### Outward shift of the neighbours, maximum shift of a host atom and defect formation energy of strontium vacancies

The table lists outward shift of the neighbours, maximum shift of a host atom and defect formation energy for 13 strontium vacancies, calculated with PBEsol in VASP 6.6.1.

| crystal | crystal structure | defect | mean outward shift of neighbours (Å) | max. shift of a host atom (Å) | defect formation energy (eV) |
|---|---|---|---|---|---|
| SrSnP | P4/nmm | Sr vacancy, cell of 23 atoms | 0.0 | 0.043 | 4.384 |
| SrHfNi2Sb2 | R3m | Sr vacancy, cell of 23 atoms | 0.0 | 0.070 | 2.747 |
| SrAg2 | Imma | Sr vacancy, cell of 23 atoms | 0.0 | 0.121 | 2.509 |
| SrInSn | P6_3/mmc | Sr vacancy (next to 6 Sn), cell of 35 atoms | −0.1 | 0.122 | 2.657 |
| SrSi2 | Pnma | Sr vacancy (9-fold site), cell of 23 atoms | 0.0 | 0.154 | 3.147 |
| BaSr2Hf3O9 | P4/mmm | Sr vacancy, cell of 29 atoms | 0.1 | 0.173 | 8.623 |
| SrLaGaO4 | Imm2 | Sr vacancy, −1.5% biaxial strain in the (100) plane, cell of 34 atoms | 0.1 | 0.195 | 8.507 |
| Sr3VMnO8 | R3m | Sr vacancy (site 1 of 3), cell of 25 atoms | 0.1 | 0.273 | 7.019 |
| SrSnO3 | Imma | Sr vacancy, cell of 29 atoms | 0.3 | 0.302 | 9.287 |
| SrSiN2 | P2_1/c | Sr vacancy, cell of 31 atoms | 0.1 | 0.333 | 5.740 |
| Sr2SnS4 | Ama2 | Sr vacancy (8-fold site), cell of 27 atoms | 0.1 | 0.467 | 7.266 |
| Sr4Bi3 | I-43d | Sr vacancy, cell of 27 atoms | −0.1 | 0.476 | 3.176 |
| NaSrAs | P-62m | Sr vacancy, cell of 26 atoms | 0.0 | 0.531 | 3.788 |

Defect formation energy ranges from 2.509 eV for the Sr vacancy in SrAg2 to 9.287 eV for the Sr vacancy in SrSnO3. Where the outward shift of the neighbours is larger, the defect formation energy is usually higher too. The Sr vacancy in SrAg2 does not fit this trend. Its outward shift of the neighbours is larger than that of the Sr vacancy in Sr4Bi3 (0.0 Å against −0.1 Å), yet its defect formation energy is lower (2.509 eV against 3.176 eV). Among the 4 crystals that contain oxygen, the mean defect formation energy is 8.359 eV. Among the others it is 3.935 eV. The defects are neutral. Their energies refer to atoms exchanged with the pure elements.